For 9 crystals of space group P3m1, the net spin moment per atom and density of states near the Fermi level were calculated in SIESTA 5.4.2 at the PBE level and are listed in the table. Mean atomic masses come directly from the formulas, not from the calculations.

| crystal | mean atomic mass (u) | net moment per atom (μB) | DOS within 0.2 eV of the Fermi level (states/eV per atom) |
|---|---|---|---|
| La3TiO6 | 56 | 0.10 | 0.3 |
| Co3Cu2Ru | 67 | 0.77 | 0.9 |
| Co3Ir2Ru | 110 | 0.82 | 1.0 |
| Co3Rh2Ru | 81 | 0.86 | 1.1 |
| CoPdPt | 120 | 0.87 | 1.1 |
| CoNiPd | 75 | 0.94 | 1.3 |
| Co3Ni2Ru | 66 | 0.95 | 1.1 |
| Co2NiIr | 92 | 1.11 | 1.3 |
| MnCoPd | 73 | 1.84 | 1.1 |

The largest net spin moment per atom in the table belongs to MnCoPd (1.84 μB), the smallest to La3TiO6 (0.10 μB). There is a general tendency for the density of states near the Fermi level to be higher in crystals where the net spin moment per atom is larger. MnCoPd and CoNiPd break the pattern. MnCoPd has the larger net spin moment per atom, 1.84 μB to 0.94 μB, but its density of states near the Fermi level is lower, 1.1 states/eV per atom to 1.3 states/eV per atom.